Data set of films that contain nickel: surface energy, work function and density of states near the Fermi level

Each row of the table is one of 15 films that contain nickel, and the columns give its surface energy, work function and density of states near the Fermi level. The numbers were calculated in the unnamed code with r2SCAN.

<table>
<tr><th>crystal</th><th>crystal structure</th><th>film</th><th>surface energy (J/m²)</th><th>work function (eV)</th><th>DOS within 0.2 eV of the Fermi level (states/eV per atom)</th></tr>
<tr><td>ZnNiSe2(11-20)</td><td>R-3m</td><td>7.2 Å</td><td>0.63</td><td>4.761</td><td>0.7</td></tr>
<tr><td>TiNiSi4(11-20)</td><td>R-3m</td><td>5.5 Å</td><td>1.62</td><td>4.728</td><td>0.5</td></tr>
<tr><td>NiPtSi2(010)</td><td>Pmc2_1</td><td>17.6 Å</td><td>2.21</td><td>4.713</td><td>0.4</td></tr>
<tr><td>Ni2Pd4Si3(010)</td><td>Amm2</td><td>15.9 Å</td><td>1.98</td><td>4.705</td><td>0.3</td></tr>
<tr><td>VNi3(100)</td><td>I4/mmm</td><td>5.3 Å</td><td>3.03</td><td>4.699</td><td>1.4</td></tr>
<tr><td>Ni3Sn2(001)</td><td>Pnma</td><td>12.3 Å</td><td>1.28</td><td>4.675</td><td>0.6</td></tr>
<tr><td>Al3Ni2(11-20)</td><td>P-3m1</td><td>4.0 Å</td><td>1.87</td><td>4.636</td><td>0.7</td></tr>
<tr><td>Co3Ni2Pt(001)</td><td>I4_1/amd</td><td>10.5 Å</td><td>2.58</td><td>4.612</td><td>0.9</td></tr>
<tr><td>GaNiPdAs(100)</td><td>Pmn2_1</td><td>5.2 Å</td><td>1.25</td><td>4.590</td><td>0.6</td></tr>
<tr><td>NiPdSiGe(100)</td><td>Pmn2_1</td><td>5.0 Å</td><td>1.33</td><td>4.534</td><td>0.4</td></tr>
<tr><td>InNiPdSb(100)</td><td>Pmn2_1</td><td>7.3 Å</td><td>1.06</td><td>4.525</td><td>0.4</td></tr>
<tr><td>NiSi(001)</td><td>Pnma</td><td>11.2 Å</td><td>2.04</td><td>4.480</td><td>0.3</td></tr>
<tr><td>AlNi(11-20)</td><td>R-3m</td><td>4.1 Å</td><td>1.99</td><td>4.376</td><td>0.8</td></tr>
<tr><td>Ni2B(100)</td><td>I4/mcm</td><td>4.9 Å</td><td>2.86</td><td>4.346</td><td>0.6</td></tr>
<tr><td>KNi2Se2(100)</td><td>I4/mmm</td><td>7.7 Å</td><td>0.40</td><td>3.926</td><td>0.9</td></tr>
</table>

Sorting by density of states near the Fermi level does not put the crystals in any recognisable order of surface energy.